Work function and density of states near the Fermi level of films with (111) faces

For 15 films with (111) faces, work function and density of states near the Fermi level were calculated with LDA using SIESTA and are tabulated below.

```
crystal         crystal structure                     film  work function (eV)  DOS within 0.2 eV of the Fermi level (states/eV per atom)
NbZn3(111)                      –   9 Å, Zn at the surface                 4.0                                                        0.7
TiAl3(111)                      –   9 Å, Al at the surface                 4.4                                                        0.4
Ti2Al3Ir3(111)                  –   9 Å, Ir at the surface                 4.4                                                        0.7
Ni2Cu3(111)                     –  10 Å, Ni at the surface                 5.3                                                        1.0
Nb2Zn3Ag3(111)                  –   9 Å, Ag at the surface                 4.6                                                        0.8
NiAs2(111)               fluorite                   10.2 Å                 4.9                                                        0.4
Ti2Al3Pt3(111)                  –   9 Å, Pt at the surface                 4.4                                                        0.7
Cu3Au(111)             Cu3Au type                    8.6 Å                 5.2                                                        0.3
Cu(111)                       fcc                    4.1 Å                 5.2                                                        0.3
Ti2Al3Rh3(111)                  –   9 Å, Rh at the surface                 4.4                                                        0.8
Nb2Zn3Cd3(111)                  –   9 Å, Cd at the surface                 4.4                                                        0.7
In2Cu3(111)                     –  10 Å, In at the surface                 3.3                                                        0.3
Cu3Sb2(111)                     –  10 Å, Sb at the surface                 3.4                                                        0.3
ZrIr3(111)             Cu3Au type                    4.6 Å                 4.5                                                        0.7
Nb2Zn3Ir3(111)                  –   9 Å, Ir at the surface                 5.2                                                        0.7
```

The largest work function belongs to Ni2Cu3(111), at 5.3 eV. The smallest work function belongs to In2Cu3(111), at 3.3 eV. The density of states near the Fermi level does not follow the work function in any clear way here.